Surface energy, work function and mean nearest-neighbour distance of films with (100) faces

Here are the calculated surface energy, work function and mean nearest-neighbour distance of 12 films with (100) faces. Method: r2SCAN, run in VASP 6.6.1.

```
crystal          crystal structure    film  surface energy (J/m²)  work function (eV)  mean nearest-neighbour distance (Å)
Au4IN(100)                   I-4m2  10.8 Å                  0.457                 4.3                                 2.19
Cu2GeSe3(100)                 Imm2   6.0 Å                  0.375                 5.3                                 2.35
TiSi(100)                     Pnma  12.9 Å                  2.474                 2.9                                 2.46
Al2Ni(100)                    C2/m  12.8 Å                  1.161                 4.5                                 2.49
W2MoSi4Ge2(100)               Fmm2   4.6 Å                  2.013                 4.7                                 2.54
HfSi(100)                     Pnma  10.3 Å                  2.617                 2.7                                 2.55
Al6CuRu2(100)                 C2/m   4.2 Å                  1.640                 3.6                                 2.56
NbWSi4(100)                   Cmmm   6.9 Å                  2.271                 4.2                                 2.56
Cu3Ge(100)                    Pmmn   6.2 Å                  1.104                 4.8                                 2.57
TaMo2(100)                    Fmmm   7.9 Å                  3.516                 4.0                                 2.64
AgAu3Pd2(100)                 C2/m   6.9 Å                  1.084                 5.2                                 2.82
Ge2Sn3(100)                 P4/mbm  12.0 Å                  0.324                 4.2                                 2.89
```

Of all crystals here, Cu2GeSe3(100) has the largest work function (5.3 eV) and HfSi(100) the smallest work function (2.7 eV). In most cases, the crystal with the larger work function has the lower surface energy. The trend fails for Cu3Ge(100) and Ge2Sn3(100). Cu3Ge(100) has the larger work function of the two, 4.8 eV against 4.2 eV. Still, its surface energy is higher, at 1.104 J/m² against 0.324 J/m². W2MoSi4Ge2(100) and Au4IN(100) break the trend too. The work function is 4.7 eV for W2MoSi4Ge2(100) and 4.3 eV for Au4IN(100), so it is larger for W2MoSi4Ge2(100). The surface energy is 2.013 J/m² for W2MoSi4Ge2(100) and 0.457 J/m² for Au4IN(100), so W2MoSi4Ge2(100)'s surface energy is higher. Crystals that contain silicon (4 of them) average 3.6 eV in work function, the rest 4.5 eV.